### Calculated volume per atom and Young's modulus for crystals that contain indium

This table lists the volume per atom and Young's modulus of 7 crystals that contain indium. We calculate all values with MS2 in VASP.

| crystal | structure | volume per atom (Å³) | Young's modulus (GPa) |
|---|---|---|---|
| InSb | zinc blende | 34.7 | 48.31 |
| InAs | zinc blende | 28.4 | 60.25 |
| InSb | rock salt | 27.3 | 29.72 |
| InN | rock salt | 12.5 | 245.64 |
| ScIn3N4 | Pm-3m | 12.3 | 272.20 |
| ScInN2 | P4/mmm | 12.1 | 307.71 |
| Sc3InN4 | Pm-3m | 11.8 | 356.16 |

At 34.7 Å³, the volume per atom of InSb (zinc blende) is the largest in the table. Sc3InN4 sits at the other end with 11.8 Å³. In most cases, a crystal whose Young's modulus is higher has a smaller volume per atom.

Compare InSb (zinc blende) with InSb (rock salt): InSb (zinc blende) has a higher Young's modulus (48.31 GPa against 29.72 GPa), and still its volume per atom is larger (34.7 Å³ against 27.3 Å³). Averaged over the 4 crystals that contain nitrogen, the volume per atom comes to 12.2 Å³. The other crystals give a mean of 30.1 Å³.